# Mean nearest-neighbour distance and band gap of crystals that contain selenium

Each of the 10 crystals that contain selenium in the table has its mean nearest-neighbour distance and band gap listed, as calculated with PBE in Quantum ESPRESSO 7.5.

```
crystal             mean nearest-neighbour distance (Å)  band gap (eV)
InSe (NiAs type)                                   2.97          0.000
Mg6ZnSe7 (R-3m)                                    2.74          0.994
SnPb2Se4 (Ama2)                                    2.71          1.278
Zr2FeRuSe2 (R3m)                                   2.54          0.000
BeAu4Se6 (R-3m)                                    2.53          0.000
GaAgSe2 (I-42d)                                    2.51          0.190
Zn4CdSe5 (R3m)                                     2.49          0.757
ZnCdSeS (Pm)                                       2.46          0.816
CuSe (zinc blende)                                 2.38          0.000
CuSe (Cmcm)                                        2.38          0.000
```

With a mean nearest-neighbour distance of 2.51 Å for GaAgSe2 and 2.49 Å for Zn4CdSe5, the two are close in mean nearest-neighbour distance. Their band gaps, 0.190 eV and 0.757 eV, are clearly apart. Sorting the crystals by mean nearest-neighbour distance leaves the band gaps without a clear trend. For the 3 crystals that contain zinc, the mean band gap is 0.856 eV. For all other crystals it is 0.210 eV.